This table records the density of states near the Fermi level, Fermi velocity and volume per atom calculated for 11 crystals of space group R-3m. VASP was used with PBEsol throughout. The mean atomic mass in the table was not a result of the calculations but followed from the formula.

```
crystal,DOS within 0.2 eV of the Fermi level (states/eV per atom),mean atomic mass (u),mean Fermi velocity (×10⁵ m/s),volume per atom (Å³)
TaVTe2,1.2,122,3.08,19.222
LaCo2Si,0.8,71,2.42,16.706
AlW2C,0.7,102,3.63,13.088
LuScTe2,0.7,119,5.57,25.503
AlRuN2,0.6,39,2.90,8.920
Hg2AsI,0.5,151,5.93,26.501
Al3Ir,0.4,68,6.33,15.097
HgSnS2,0.4,96,6.03,21.777
NaWO2,0.2,60,7.18,10.297
ZnPbTe2,0.2,132,6.07,27.625
BeSnSe2,0.2,71,5.44,19.939
```

Where the volume per atom was larger, the mean atomic mass was usually higher too. The tendency did not hold for BeSnSe2 and AlW2C. BeSnSe2 had a volume per atom of 19.939 Å³ and a mean atomic mass of 71 u, while AlW2C had 13.088 Å³ and 102 u, so the larger volume per atom came with the lower mean atomic mass. A mean volume per atom of 12.368 Å³ was found for the 3 crystals that contain aluminium, compared with 20.946 Å³ for the remaining ones. The volume per atom ranged from 8.920 Å³ for AlRuN2 to 27.625 Å³ for ZnPbTe2.